### Calculated Fermi velocity, density and volume per atom of crystals that contain iridium

The Fermi velocity, density and volume per atom in this table belong to 11 crystals that contain iridium and result from calculations with optB86b-vdW in VASP. Unlike the other columns, the mean atomic mass comes from the chemical formula, not from a calculation.

| crystal | structure | mean Fermi velocity (×10⁵ m/s) | density (g/cm³) | volume per atom (Å³) | mean atomic mass (u) |
|---|---|---|---|---|---|
| Ir2P | antifluorite | 9.85 | 15.896 | 14.5 | 138.47 |
| Li2GaIr | F-43m | 8.16 | 8.621 | 13.3 | 68.96 |
| Li2InIr | F-43m | 7.77 | 8.592 | 15.5 | 80.23 |
| NbIr | P4/mmm | 6.14 | 14.942 | 15.8 | 142.56 |
| Li2ZnIr | F-43m | 5.89 | 8.457 | 13.3 | 67.87 |
| Li2CdIr | F-43m | 5.27 | 8.521 | 15.5 | 79.63 |
| CuAgIrRu | P3m1 | 4.63 | 13.486 | 14.3 | 116.18 |
| AlIr | CsCl type | 4.40 | 13.407 | 13.6 | 109.60 |
| CuPtIrRu | P3m1 | 4.02 | 16.389 | 14.0 | 137.98 |
| AgIrW2 | Pmm2 | 3.94 | 17.956 | 15.4 | 166.94 |
| CuIr | P4/mmm | 3.29 | 16.042 | 13.2 | 127.88 |

Of all entries, AgIrW2 shows the highest density (17.956 g/cm³) and Li2ZnIr the lowest (8.457 g/cm³). Sort the table by density, and the mean atomic mass mostly increases along with it. The tendency breaks for CuPtIrRu and NbIr. With 16.389 g/cm³ against 14.942 g/cm³, the density of CuPtIrRu is higher, yet its mean atomic mass (137.98 u) is lower than that of NbIr (142.56 u). NbIr carries the heavier atoms, yet CuPtIrRu is the denser crystal. This follows from the space each atom takes: 15.8 Å³ in NbIr against 14.0 Å³ in CuPtIrRu. Split the table into the 4 crystals that contain lithium and the rest. The mean density is 8.548 g/cm³ in the first group and 15.445 g/cm³ in the second.